We calculated the density and volume per atom of 11 crystals that contain beryllium with PBE in the unnamed code. The results are collected in the table below. Unlike the other columns, the mean atomic mass is fixed by the formula and needs no calculation. With PBE, calculated volumes tend to be slightly too large. As a result, the densities come out slightly too low.

```
crystal      structure  density (g/cm³)  mean atomic mass (u)  volume per atom (Å³)
Be4C              I422              2.1                   9.6                   7.5
Be2F           P-42_1m              1.8                  12.3                  11.7
BeS               I4cm              2.1                  20.5                  16.2
BeS2           P-42_1m              1.9                  24.4                  21.5
BeAl6            Pm-3m              2.0                  24.4                  20.4
Be2Ge     antifluorite              3.9                  30.2                  12.9
Be4Se3           F-43m              3.9                  39.0                  16.7
Be5Te2            R-3m              4.4                  42.9                  16.1
ZnBe5Se6          P31m              4.4                  48.7                  18.3
Be3Te2O           P4mm              4.0                  49.7                  20.5
Be3TeSe2         P-4m2              4.5                  52.1                  19.1
```

The highest density in the table belongs to Be3TeSe2 (4.5 g/cm³), and the lowest to Be2F (1.8 g/cm³). In general, the mean atomic mass is higher where the density is higher, although there are exceptions. Compare Be4C and BeS2. Be4C has the higher density, 2.1 g/cm³ against 1.9 g/cm³. Its mean atomic mass, however, is lower: 9.6 u against 24.4 u. A larger volume per atom accounts for the lower density of BeS2. Each atom of BeS2 occupies 21.5 Å³, while each atom of Be4C occupies 7.5 Å³. Density is mean atomic mass over volume per atom, so BeS2 ends up less dense than Be4C despite its heavier atoms.